For 7 point defects in crystals that contain iron we give the maximum atomic spin moment and density of states near the Fermi level. All values were computed with r2SCAN+rVV10 using the unnamed code. The geometries used here come from relaxations with PBE.

```json
[
  {"crystal": "FeNiB2", "crystal structure": "Pmn2_1", "defect": "C-doped, cell of 32 atoms", "max. spin moment of an atom (μB)": 1.643, "DOS within 0.4 eV of the Fermi level (states/eV per atom)": 0.473},
  {"crystal": "Ba4FeNiO8", "crystal structure": "Pc", "defect": "O vacancy (site 4 of 8), cell of 27 atoms", "max. spin moment of an atom (μB)": 2.776, "DOS within 0.4 eV of the Fermi level (states/eV per atom)": 0.184},
  {"crystal": "FeNi4Ir2Ge", "crystal structure": "Pmmm", "defect": "25% Cu, −0.5% biaxial strain in the (100) plane", "max. spin moment of an atom (μB)": 3.228, "DOS within 0.4 eV of the Fermi level (states/eV per atom)": 0.596},
  {"crystal": "Fe2CoNi3Pt2", "crystal structure": "C2/m", "defect": "12.5% Zn", "max. spin moment of an atom (μB)": 3.297, "DOS within 0.4 eV of the Fermi level (states/eV per atom)": 0.564},
  {"crystal": "Fe2Co3Ni3", "crystal structure": "Pmmm", "defect": "8.33% Mn", "max. spin moment of an atom (μB)": 3.409, "DOS within 0.4 eV of the Fermi level (states/eV per atom)": 0.694},
  {"crystal": "Ba2NbFeO6", "crystal structure": "Amm2", "defect": "Nb interstitial, cell of 31 atoms", "max. spin moment of an atom (μB)": 3.461, "DOS within 0.4 eV of the Fermi level (states/eV per atom)": 0.166},
  {"crystal": "Fe3CoNi3Pt5", "crystal structure": "P2/m", "defect": "16.7% Al", "max. spin moment of an atom (μB)": 3.462, "DOS within 0.4 eV of the Fermi level (states/eV per atom)": 0.515}
]
```

At 0.694 states/eV per atom, the density of states near the Fermi level of Fe2Co3Ni3 with 8.33% Mn is the highest in the table. That of the Nb interstitial in Ba2NbFeO6, 0.166 states/eV per atom, is the lowest. The maximum atomic spin moment does not follow the density of states near the Fermi level in any evident way in these data. Splitting the table, the 3 crystals that contain cobalt average 0.591 states/eV per atom in density of states near the Fermi level, while the others average 0.355 states/eV per atom.